Computed density and mean nearest-neighbour distance for crystals that contain carbon

This table contains density and mean nearest-neighbour distance of 16 crystals that contain carbon, computed at the PBEsol level with GPAW 26.7.0. No calculation is involved in the mean atomic mass, which is fixed by the formula.

| crystal | structure | mean atomic mass (u) | density (g/cm³) | mean nearest-neighbour distance (Å) |
|---|---|---|---|---|
| Mn3InC | Pm-3m | 58.3 | 8.382 | 2.093 |
| TaNb5C6 | R32 | 59.8 | 7.726 | 2.119 |
| Hf3Ti3Si2C4 | P3m1 | 65.3 | 8.281 | 2.272 |
| TiCo6AgC2 | P4/mmm | 53.3 | 8.469 | 2.015 |
| TaNb2Cr3C6 | P-6 | 49.6 | 7.771 | 1.969 |
| NbGeC2 | P3m1 | 47.4 | 6.083 | 2.019 |
| ScVInC | P-6m2 | 55.7 | 6.152 | 2.334 |
| GeSnC3 | Cm | 45.5 | 6.263 | 1.813 |
| TiSi5C6 | P3m1 | 21.7 | 3.336 | 1.902 |
| ZrMoC | P31m | 66.4 | 7.883 | 2.162 |
| Si4Ge4SnC | Cm | 53.4 | 4.478 | 2.238 |
| SiC | P-3m1 | 20.0 | 3.110 | 1.822 |
| MgScHC | P4/mmm | 20.6 | 2.988 | 2.153 |
| Ti3Nb3Al2C4 | P-3m1 | 43.7 | 5.671 | 2.248 |
| TaRuC2 | P-6 | 76.5 | 11.521 | 2.088 |
| ZrV2C | Cmcm | 51.3 | 6.793 | 2.265 |

- Crystals with a higher density mostly have a higher mean atomic mass as well.
- An exception is seen for TiCo6AgC2 and TaNb5C6: TiCo6AgC2 has the higher density of the two (8.469 g/cm³ against 7.726 g/cm³), yet its mean atomic mass is lower (53.3 u against 59.8 u).
- That TaNb5C6 is less dense than TiCo6AgC2 despite heavier atoms is due to the room the atoms take up. Each occupies 12.85 Å³, compared with 10.46 Å³ in TiCo6AgC2, and density is mean atomic mass over volume per atom.
- Against the tendency as well, a mean atomic mass of 49.6 u is computed for TaNb2Cr3C6, which is lower than the 55.7 u of ScVInC, although the density of TaNb2Cr3C6 (7.771 g/cm³) is higher than that of ScVInC (6.152 g/cm³).
- Density is mean atomic mass divided by volume per atom. For ScVInC, the volume per atom is 15.03 Å³, against 10.59 Å³ for TaNb2Cr3C6, and this difference outweighs the heavier atoms of ScVInC. ScVInC is therefore the less dense.
- The density ranges from 2.988 g/cm³ for MgScHC to 11.521 g/cm³ for TaRuC2.